**Summary of computed gap between filled and empty levels and change in volume per atom for point defects in crystals that contain oxygen**

For 8 point defects in crystals that contain oxygen, the gap between filled and empty levels and change in volume per atom were calculated with HSE12 using the unnamed code. The results are given in the table below.

```
crystal    crystal structure                      defect  gap between filled and empty levels (eV)  change in volume (%)
BaGeB2O6                 R-3                      25% Al                                       5.7                  4.15
Ca2Ta2O7               Fd-3m  Se-doped, cell of 44 atoms                                       3.4                  3.49
Zr3TiO8                P-43m  Bi-doped, cell of 48 atoms                                       1.7                  1.89
Zn2BiSbO6                R-3  Se-doped, cell of 30 atoms                                       4.1                  8.69
LaCuO2                  R-3m                    12.5% Cd                                       0.9                  1.60
Ga2O3                   C2/m   P-doped, cell of 40 atoms                                       2.7                  2.22
Ca3SnO                 Pm-3m  Si-doped, cell of 40 atoms                                       0.6                 −0.95
GaCuO2                Pna2_1  Al-doped, cell of 32 atoms                                       1.7                 −0.71
```

With 8.69 %, Se-doped Zn2BiSbO6 showed the largest change in volume per atom of all entries. At the other end, the change in volume per atom of Si-doped Ca3SnO was −0.95 %. A tendency was seen for the gap between filled and empty levels to be larger in crystals with a larger change in volume per atom. For Se-doped Zn2BiSbO6 and BaGeB2O6 with 25% Al, the relation was reversed: Se-doped Zn2BiSbO6 had the larger change in volume per atom (8.69 %, compared with 4.15 %), yet its gap between filled and empty levels (4.1 eV) was smaller than that of BaGeB2O6 with 25% Al (5.7 eV).